## Band gap and effective electron mass of crystals that contain zirconium

The band gap and effective electron mass below are computed values. We got them with r2SCAN in the unnamed code, for 12 crystals that contain zirconium. We didn't relax the structures in this step. They'd been relaxed with PBE before. The mean atomic mass is just the formula, worked out. No calculation needed.

<table>
<tr><th>crystal</th><th>structure</th><th>mean atomic mass (u)</th><th>band gap (eV)</th><th>electron mass (mₑ)</th></tr>
<tr><td>Ba2ZrSnO6</td><td>P4/mmm</td><td>58.1</td><td>2.7</td><td>0.32</td></tr>
<tr><td>Zr3Hf3N8</td><td>Imm2</td><td>65.8</td><td>1.1</td><td>0.30</td></tr>
<tr><td>Zr2HfGeS8</td><td>Pmm2</td><td>57.5</td><td>0.4</td><td>0.41</td></tr>
<tr><td>ZrTiN2O</td><td>Cc</td><td>36.6</td><td>2.0</td><td>1.34</td></tr>
<tr><td>ZrHf3O8</td><td>P1</td><td>62.9</td><td>4.4</td><td>1.60</td></tr>
<tr><td>SrZrO3</td><td>I4/mcm</td><td>45.4</td><td>4.2</td><td>0.69</td></tr>
<tr><td>ZrHfGe2O8</td><td>C222</td><td>45.2</td><td>3.3</td><td>0.55</td></tr>
<tr><td>Sr2ZrHfO6</td><td>P4/mmm</td><td>54.1</td><td>4.0</td><td>0.53</td></tr>
<tr><td>ZrHfTi2O8</td><td>C222</td><td>41.1</td><td>2.6</td><td>0.86</td></tr>
<tr><td>ZrHfO4</td><td>Pc</td><td>55.6</td><td>4.3</td><td>1.68</td></tr>
<tr><td>Sr2ZrPbO6</td><td>P4/mmm</td><td>57.0</td><td>0.9</td><td>0.23</td></tr>
<tr><td>Ba4ZrHfPb2O12</td><td>P4/mmm</td><td>71.3</td><td>0.6</td><td>0.20</td></tr>
</table>

- For the band gap, the two ends are ZrHf3O8 at 4.4 eV and Zr2HfGeS8 at 0.4 eV.
- Now compare the band gap with the effective electron mass. A larger band gap mostly comes with a larger effective electron mass.
- But look at Sr2ZrHfO6 and ZrTiN2O. Sr2ZrHfO6 has the larger band gap, 4.0 eV against 2.0 eV. Yet its effective electron mass is smaller: 0.53 mₑ against 1.34 mₑ.